# Results of a calculation of net spin moment per atom and formation energy for crystals that contain nickel

For this numerical experiment the net spin moment per atom and formation energy of 10 crystals that contain nickel were calculated with r2SCAN, using the unnamed plane-wave code, and the results are collected in the following table.

| crystal | structure | net moment per atom (μB) | formation energy (eV/atom) |
|---|---|---|---|
| Co7Ni2 | P-31m | 1.57 | -0.0111 |
| MnFeNi6 | Cmmm | 1.36 | -0.1830 |
| MnNiSb | half-Heusler | 1.35 | -0.3878 |
| MnFe2Ni6Pd3 | Pmm2 | 1.30 | -0.1498 |
| FeNi4Pt3 | I4/mmm | 0.94 | -0.1718 |
| In2NiO4 | spinel | 0.29 | -1.4304 |
| NiAuO2 | R-3m | 0.25 | -0.7799 |
| CoNiPd4Sn2 | Pmmm | 0.20 | -0.2928 |
| AlNi2Cu3O6 | C2/m | 0.17 | -1.3888 |
| Zn2NiO3 | P-3m1 | 0.00 | -1.3966 |

Within the table, Co7Ni2 has the highest formation energy, at -0.0111 eV/atom, while In2NiO4 has the lowest, at -1.4304 eV/atom. The formation energy and the net spin moment per atom broadly rise together: crystals whose formation energy is higher usually also have a larger net spin moment per atom. Not all crystals follow the trend, as MnFe2Ni6Pd3 and MnFeNi6 show. The formation energy is higher for MnFe2Ni6Pd3 (-0.1498 eV/atom versus -0.1830 eV/atom), but the net spin moment per atom of MnFe2Ni6Pd3, 1.30 μB, is smaller than that of MnFeNi6, 1.36 μB. For the 4 crystals that contain oxygen, the mean formation energy is -1.2489 eV/atom, and for all other crystals in the table it is -0.1994 eV/atom.